**Crystals that contain strontium and their volumes per atom**

We calculated the volumes per atom of 14 crystals that contain strontium with PBEsol, using VASP 6.6.1, and the results are collected in the table. Unlike the other columns, the mean atomic mass needs no calculation beyond the chemical formula.

\begin{tabular}{lrr}
\hline
crystal & mean atomic mass (u) & volume per atom (Å³) \\
\hline
SrLiAl (P6\_3/mmc) & 41 & 27.642 \\
Sr3Co2Cl2O5 (I4/mmm) & 44 & 14.530 \\
SrZnRuO4 (I4mm) & 45 & 12.481 \\
SrNbO3 (Imma) & 46 & 12.912 \\
SrSnO3 (R-3c) & 51 & 13.299 \\
SrCa3 (Cu3Au type) & 52 & 43.221 \\
Ba2SrRu3O9 (P4/mmm) & 54 & 12.442 \\
Sr2TaRuO6 (P4/mmm) & 55 & 12.576 \\
Sr4S3O (Pm-3m) & 58 & 24.688 \\
Sr3InN3 (P6\_3/m) & 60 & 19.986 \\
Sr3Hf2PbO9 (P-3m1) & 65 & 14.149 \\
SrCaPd4P4 (Cmmm) & 68 & 16.745 \\
SrLa2Hf3O9 (P-3m1) & 70 & 13.746 \\
SrAg2As2 (P4/nmm) & 91 & 21.510 \\
\hline
\end{tabular}

The volume per atom and the mean atomic mass do not appear to be connected in any evident way here.